Effective hole mass, birefringence and effective electron mass of crystals of two elements

Below are effective hole mass, birefringence and effective electron mass of 19 crystals of two elements. All values were calculated with PBEsol using VASP.

| crystal | structure | hole mass (mₑ) | birefringence, extraordinary less ordinary index | electron mass (mₑ) |
|---|---|---|---|---|
| RbN3 | P4/mmm | 2.08 | 0.412 | 0.62 |
| HfO2 | rutile | 1.94 | 0.134 | 0.72 |
| GeC | P6_3mc | 0.40 | 0.043 | 0.40 |
| BN | wurtzite | 0.69 | 0.037 | 0.41 |
| CaBr2 | rutile | 1.62 | 0.028 | 0.78 |
| MgTe | wurtzite | 0.44 | 0.028 | 0.17 |
| Si3N4 | P6_3/m | 1.00 | 0.019 | 0.50 |
| ZnS | P6_3mc | 0.39 | 0.012 | 0.17 |
| CO2 | P4_12_12 | 1.40 | 0.005 | 0.92 |
| CaF2 | fluorite | 1.90 | 0.000 | 0.55 |
| GaN | zinc blende | 0.35 | 0.000 | 0.16 |
| MgS | zinc blende | 0.66 | 0.000 | 0.25 |
| BeSe | zinc blende | 0.35 | 0.000 | 0.34 |
| KH | rock salt | 1.09 | 0.000 | 0.50 |
| CsI | rock salt | 1.13 | 0.000 | 0.34 |
| ThO2 | fluorite | 1.19 | 0.000 | 1.45 |
| MgSe | rock salt | 0.34 | 0.000 | 0.28 |
| SiC5 | P3m1 | 0.53 | -0.022 | 0.42 |
| Lu2O3 | R-3c | 1.38 | -0.055 | 0.38 |

- As a rule, the entries with larger effective hole masses also show larger effective electron masses.
- Compare CsI with SiC5: effective hole mass 1.13 mₑ and 0.53 mₑ, effective electron mass 0.34 mₑ and 0.42 mₑ. Here the larger effective hole mass comes with the smaller effective electron mass.
- Averaged over the 4 crystals that contain oxygen, the effective hole mass is 1.48 mₑ. The remaining entries average 0.86 mₑ.